Below are 14 crystals of space group P4/nmm with their formation energy, mean nearest-neighbour distance and density. The values come from calculations with r2SCAN, run in the unnamed code.

```
crystal   formation energy (eV/atom)  mean nearest-neighbour distance (Å)  density (g/cm³)
HfTaN                         −0.811                                2.204            14.32
YCdPt2P                       −0.712                                2.639            10.67
NbPd                          −0.300                                2.704            10.00
ScHfN2                        −2.102                                2.213             9.11
ThAs2                         −1.222                                2.959             8.72
ThCu2Si2                      −0.559                                2.543             8.32
TiInN2                        −0.778                                2.120             7.08
SrCu2Sb2                      −0.506                                2.783             6.79
CaPdBN                        −1.044                                1.842             5.29
CsMgBi                        −0.632                                3.306             5.24
NaFeAs                        −0.179                                2.533             4.95
WS3                           −0.167                                2.214             3.84
NaSiSn                         0.109                                2.861             3.55
LiAlSi                        −0.173                                2.586             1.93
```

NaSiSn has the highest formation energy in the table, 0.109 eV/atom. ScHfN2 has the lowest formation energy, −2.102 eV/atom. Most pairs of crystals follow one pattern. The one with the higher formation energy has the lower density. This does not hold for NbPd and CaPdBN. NbPd has the higher formation energy of the two, −0.300 eV/atom against −1.044 eV/atom. Its density of 10.00 g/cm³ is higher than the 5.29 g/cm³ of CaPdBN.